Volume per atom, density and minimum direct gap of crystals that contain tellurium

I ran mBEEF calculations in VASP for 15 crystals that contain tellurium and collected their volume per atom, density and minimum direct gap in the table below.

```
crystal               volume per atom (Å³)  density (g/cm³)  minimum direct gap (eV)
Mg2Cd3Te5 (I-4m2)                     34.7              4.9                     1.85
CdTe (wurtzite)                       35.5              5.6                     1.15
ZnAl2Te4 (P-42m)                      31.1              4.8                     2.15
ZnTe (zinc blende)                    29.2              5.5                     1.64
Be4Te3Se (P-4m2)                      21.0              4.9                     2.52
Mg4TeSe3 (Pm-3m)                      21.8              4.4                     1.90
MgTe (P4_2/mnm)                       35.2              3.6                     3.41
Sn2PbTe3 (P-3m1)                      32.6              7.0                     0.30
Al2CuAgTe4 (I-4)                      28.7              5.3                     1.61
GeTe (R3m)                            26.8              6.2                     0.50
CaAl2Te4 (P-42m)                      37.6              3.8                     1.99
Al2CdTe4 (P-42m)                      33.4              4.8                     1.96
Al2HgTe4 (P-42m)                      33.0              5.5                     1.10
Rb2Te (antifluorite)                  52.8              3.1                     2.70
BaNa2SiTe4 (I-42m)                    36.0              4.2                     1.78
```

I find the largest minimum direct gap for MgTe, 3.41 eV, and the smallest minimum direct gap for Sn2PbTe3, 0.30 eV. Sorting the table by density puts most crystals in roughly the reverse order by minimum direct gap, so a higher density usually means a smaller minimum direct gap. One exception is Be4Te3Se: its density is higher than that of BaNa2SiTe4 (4.9 g/cm³ against 4.2 g/cm³), yet its minimum direct gap is larger (2.52 eV against 1.78 eV). Averaged over the 3 crystals that contain magnesium, the minimum direct gap is 2.39 eV, against 1.62 eV for the rest.